**Values of change in volume per atom, maximum gap near the Fermi level and distance to the site's neighbours in point defects in crystals that contain selenium**

The change in volume per atom, maximum gap near the Fermi level and distance to the site's neighbours in this table rest on calculations with PBE+D3(BJ) in the unnamed plane-wave code and cover 12 point defects in crystals that contain selenium.

| crystal | crystal structure | defect | change in volume (%) | max. gap near the Fermi level (eV) | mean distance to neighbours (Å) |
|---|---|---|---|---|---|
| Sb2TeSeS | P2/m | 12.5% Hg | -0.96 | 0.54 | 3.101 |
| W2SeS3 | P3m1 | As-doped, cell of 24 atoms | 0.00 | 0.69 | 2.539 |
| WMoSeS3 | P3m1 | Re-doped, cell of 24 atoms | 0.04 | 0.45 | 2.387 |
| WMoSe2S2 | P3m1 | Ta-doped, cell of 24 atoms | 0.52 | 0.52 | 2.497 |
| Sn4Se3S5 | Cm | Cl-doped, cell of 24 atoms | 0.81 | 0.62 | 2.782 |
| Mo4SeS7 | Cm | 14.3% Cl | 0.85 | 0.45 | 2.526 |
| PtSnSeS3 | P3m1 | 25% Sb, −0.8% biaxial strain in the (0001) plane | 1.01 | 0.28 | 2.598 |
| WTeSe | P-6m2 | Nb-doped, cell of 24 atoms | 1.01 | 0.47 | 2.761 |
| MoSeS | R3m | 25% Cl, −3% biaxial strain in the (0001) plane | 1.23 | 0.82 | 2.462 |
| ZrSeS | P3m1 | I-doped, cell of 27 atoms | 1.51 | 0.49 | 2.965 |
| WMoSe3S | P3m1 | 25% Bi | 3.45 | 0.77 | 2.841 |
| W2Mo2SeS7 | Cm | Sb-doped, cell of 24 atoms | 4.16 | 0.36 | 2.540 |

No crystal here exceeds Sb2TeSeS with 12.5% Hg in distance to the site's neighbours (3.101 Å), and none falls below Re-doped WMoSeS3 (2.387 Å). No clear pattern connects the distances to the site's neighbours in this table with the changes in volume per atom. A mean distance to the site's neighbours of 2.542 Å holds for the 6 crystals that contain molybdenum, against 2.791 Å for the rest. As-doped W2SeS3 and Sb-doped W2Mo2SeS7 have nearly the same distance to the site's neighbours (2.539 Å and 2.540 Å) but clearly different changes in volume per atom (0.00 % and 4.16 %).